For each of 8 crystals of space group Cmmm the table gives shear modulus, density, density of states near the Fermi level and volume per atom from PBEsol calculations run in CP2K.

```
crystal  shear modulus (GPa)  density (g/cm³)  DOS within 0.2 eV of the Fermi level (states/eV per atom)  volume per atom (Å³)
WMo                      143            14.90                                                        0.5                  15.6
AuSn                       8            11.98                                                        0.4                  21.9
TaAl                      71            10.49                                                        0.3                  16.5
NbWO4                    127             8.34                                                        0.5                  11.3
AlMo                      85             6.79                                                        0.6                  15.0
NbSi                      78             6.45                                                        0.5                  15.6
NbAl                      76             6.03                                                        0.5                  16.5
Ta2S5                     40             5.20                                                        0.5                  23.8
```

WMo has the highest shear modulus in the table (143 GPa), and AuSn has the lowest shear modulus (8 GPa). On the whole, the shear modulus is lower for crystals whose volume per atom is larger. The tendency fails for WMo compared with AlMo. Its volume per atom is larger (15.6 Å³ against 15.0 Å³), but its shear modulus is higher (143 GPa against 85 GPa).